This section collects band gap, maximum zone-centre phonon frequency without LO shift and minimum optical phonon frequency for 8 crystals that contain hafnium. The values are results of rev-vdW-DF2 calculations carried out with CP2K.

```json
[
  {"crystal": "CaHfAs2", "structure": "R-3m", "band gap (eV)": 0.00, "max. phonon at Γ, no LO shift (cm⁻¹)": 220, "min. optical phonon at Γ (cm⁻¹)": 107},
  {"crystal": "HfSnSe2S2", "structure": "P2/m", "band gap (eV)": 0.00, "max. phonon at Γ, no LO shift (cm⁻¹)": 292, "min. optical phonon at Γ (cm⁻¹)": 37},
  {"crystal": "Hf3Se2S4", "structure": "P-3m1", "band gap (eV)": 0.15, "max. phonon at Γ, no LO shift (cm⁻¹)": 323, "min. optical phonon at Γ (cm⁻¹)": -26},
  {"crystal": "ZrHfN2", "structure": "P4/mmm", "band gap (eV)": 0.00, "max. phonon at Γ, no LO shift (cm⁻¹)": 523, "min. optical phonon at Γ (cm⁻¹)": 175},
  {"crystal": "SrHfO3", "structure": "cubic perovskite", "band gap (eV)": 3.77, "max. phonon at Γ, no LO shift (cm⁻¹)": 558, "min. optical phonon at Γ (cm⁻¹)": 59},
  {"crystal": "HfNbCN", "structure": "P4/mmm", "band gap (eV)": 0.00, "max. phonon at Γ, no LO shift (cm⁻¹)": 577, "min. optical phonon at Γ (cm⁻¹)": 175},
  {"crystal": "ZrHfO4", "structure": "I-4m2", "band gap (eV)": 4.00, "max. phonon at Γ, no LO shift (cm⁻¹)": 622, "min. optical phonon at Γ (cm⁻¹)": 120},
  {"crystal": "HfO2", "structure": "I4_1/amd", "band gap (eV)": 4.45, "max. phonon at Γ, no LO shift (cm⁻¹)": 649, "min. optical phonon at Γ (cm⁻¹)": 115}
]
```

The band gap and the maximum zone-centre phonon frequency without LO shift tend to rise together: a larger band gap usually comes with a higher maximum zone-centre phonon frequency without LO shift. An exception is found in Hf3Se2S4 and HfNbCN. The band gap is 0.15 eV for Hf3Se2S4 and 0.00 eV for HfNbCN, so Hf3Se2S4 has the larger band gap, while its maximum zone-centre phonon frequency without LO shift, 323 cm⁻¹, is lower than that of HfNbCN, 577 cm⁻¹. Averaged over the 3 crystals that contain oxygen, the band gap is 4.07 eV. For the remaining crystals the average is 0.03 eV.

In the table of phonon frequencies, a negative value stands for an imaginary frequency. Where one appears, the structure is not stable in this form.